### Crystals that contain neodymium: maximum atomic spin moment, formation energy and volume per atom

The following table contains maximum atomic spin moment, formation energy and volume per atom for 15 crystals that contain neodymium. The values were calculated with the unnamed code at the PBEsol level. Mean atomic masses are obtained from the formulas alone and were not calculated.

```
crystal,max. spin moment of an atom (μB),formation energy (eV/atom),mean atomic mass (u),volume per atom (Å³)
NdAl2BO6 (R32),2.80,-2.64,30.50,9.68
NdBC (I4mm),2.82,0.21,55.69,15.30
NdFeAsO (P4/nmm),2.85,-1.80,72.75,15.43
Nd2CoO4 (Fmmm),2.93,-2.58,58.77,12.06
Nd2TeS2 (P-3m1),3.04,-1.88,96.04,27.14
Nd2AlFeO6 (Fm-3m),3.07,-2.79,46.73,10.32
Nd2MnO4 (Fmmm),3.07,-2.76,58.20,12.59
LaNd3S4 (Pm-3m),3.31,-2.26,87.48,23.30
NdCdPd (P-62m),3.36,-0.62,121.02,22.20
Nd2GaAu2Bi (P-6m2),3.40,-0.67,160.19,24.02
CaNdMg4 (F-43m),3.59,-0.08,46.92,27.36
NdSmZn2 (Heusler),5.67,-0.27,106.34,23.54
NdSmMg2 (Heusler),5.81,-0.05,85.80,29.26
Li2NdSm (Heusler),5.96,0.18,77.12,28.02
NdSm (NiAs type),6.08,0.04,147.30,32.24
```

The maximum atomic spin moment is mostly larger where the volume per atom is larger. An exception is formed by Nd2TeS2 and NdCdPd: the volume per atom of Nd2TeS2 (27.14 Å³) is larger than that of NdCdPd (22.20 Å³), yet its maximum atomic spin moment (3.04 μB) is smaller than that of NdCdPd (3.36 μB). The tendency is likewise not followed by NdFeAsO and Nd2AlFeO6. The larger volume per atom is found for NdFeAsO (15.43 Å³, compared with 10.32 Å³ for Nd2AlFeO6), while the maximum atomic spin moment of NdFeAsO, 2.85 μB, is smaller than that of Nd2AlFeO6, 3.07 μB. Of all entries, the volume per atom is largest for NdSm (32.24 Å³) and smallest for NdAl2BO6 (9.68 Å³). A mean volume per atom of 12.02 Å³ is found for the 5 crystals that contain oxygen, compared with 25.24 Å³ for the remainder. The volume per atom of LaNd3S4 (23.30 Å³) is nearly the same as that of NdSmZn2 (23.54 Å³), but the maximum atomic spin moment differs clearly: 3.31 μB against 5.67 μB.